Below are 10 crystals of space group P4/mmm. The columns give their Debye temperature and elastic constant C44. These values come from r2SCAN calculations in the unnamed code.

```
crystal	elastic Debye temperature (K)	C44 (GPa)
ZnCdSn2O4	309.2	35.7
NbW3	363.7	109.9
Al3Ag	411.4	44.6
TiAlMo2	449.9	61.6
Al6Ni3PtRu2	497.1	110.2
Al5Co4Pt	567.6	134.4
Sr2GaSbO6	588.0	103.0
V2AlFe3	604.4	128.5
ZrHfC2	614.1	176.5
TiWC2	720.3	200.6
```

Of all crystals here, TiWC2 has the highest elastic constant C44. Its value is 200.6 GPa. The lowest elastic constant C44 is that of ZnCdSn2O4, at 35.7 GPa. Crystals with a higher elastic constant C44 mostly have a higher Debye temperature as well. This is a tendency, not a strict rule. An exception: NbW3 has an elastic constant C44 of 109.9 GPa, above the 61.6 GPa of TiAlMo2. Its Debye temperature, 363.7 K, is lower than the 449.9 K of TiAlMo2.